## Computed mean nearest-neighbour distance, formation energy, density and effective electron mass for crystals of three elements

The table below lists the mean nearest-neighbour distance, formation energy, density and effective electron mass of 7 crystals of three elements, all calculated with LDA in SIESTA 5.4.2. As is usual for LDA, the volumes here are likely to be slightly too small, and the densities slightly too high.

| crystal | mean nearest-neighbour distance (Å) | formation energy (eV/atom) | density (g/cm³) | electron mass (mₑ) |
|---|---|---|---|---|
| Na7LiSe4 (P-43m) | 2.827 | -1.1454 | 2.81 | 0.2 |
| Cd4TeS3 (Cm) | 2.543 | -0.5584 | 5.31 | 0.1 |
| BaZrO3 (cubic perovskite) | 2.248 | -3.8243 | 6.42 | 0.5 |
| PbZrO3 (P4mm) | 2.134 | -2.8697 | 8.14 | 0.3 |
| YAlO3 (R32) | 1.992 | -3.6574 | 4.92 | 0.5 |
| ZnSnO3 (C2/m) | 1.964 | -1.8330 | 6.19 | 0.2 |
| CrW3O12 (Cm) | 1.762 | -2.3499 | 6.23 | 0.5 |

On the whole, the formation energy is lower where the effective electron mass is larger. An exception is found in CrW3O12 and PbZrO3, where the crystal with the larger effective electron mass, CrW3O12 (0.5 mₑ against 0.3 mₑ), has the higher formation energy, -2.3499 eV/atom against -2.8697 eV/atom. The formation energy ranges from -3.8243 eV/atom for BaZrO3 to -0.5584 eV/atom for Cd4TeS3.